Values of mean nearest-neighbour distance, lattice parameter c and density for 9 crystals of space group I-42m that contain antimony are given below. They were calculated with GPAW at the PBE level. Mean atomic mass comes from the chemical formula, not from the calculations.

| crystal | mean nearest-neighbour distance (Å) | c (Å) | mean atomic mass (u) | density (g/cm³) |
|---|---|---|---|---|
| Rb3SbSe4 | 2.8601 | 13.50 | 87 | 2.965 |
| Al2GaInSb4 | 2.7085 | 12.58 | 91 | 4.803 |
| In4SbAs2P | 2.6458 | 12.41 | 95 | 5.239 |
| Ga4Bi2SbP | 2.5605 | 12.33 | 106 | 6.072 |
| Li3SbTe4 | 2.7537 | 12.23 | 82 | 4.132 |
| Al4SbAs3 | 2.5109 | 11.70 | 57 | 3.760 |
| Ga4SbAs2P | 2.4694 | 11.60 | 73 | 4.903 |
| Cu3SbSe4 | 2.4554 | 11.42 | 79 | 5.551 |
| KAg2SbS4 | 2.5382 | 9.22 | 63 | 3.949 |

Rb3SbSe4 and KAg2SbS4 mark the two ends of the lattice parameter c range. The value is 13.50 Å for Rb3SbSe4 and 9.22 Å for KAg2SbS4. A larger lattice parameter c tends to go with a larger mean nearest-neighbour distance. This is a tendency, not a strict rule. The tendency does not hold for In4SbAs2P and Li3SbTe4. Here In4SbAs2P has the larger lattice parameter c, 12.41 Å against 12.23 Å, but a smaller mean nearest-neighbour distance, 2.6458 Å against 2.7537 Å.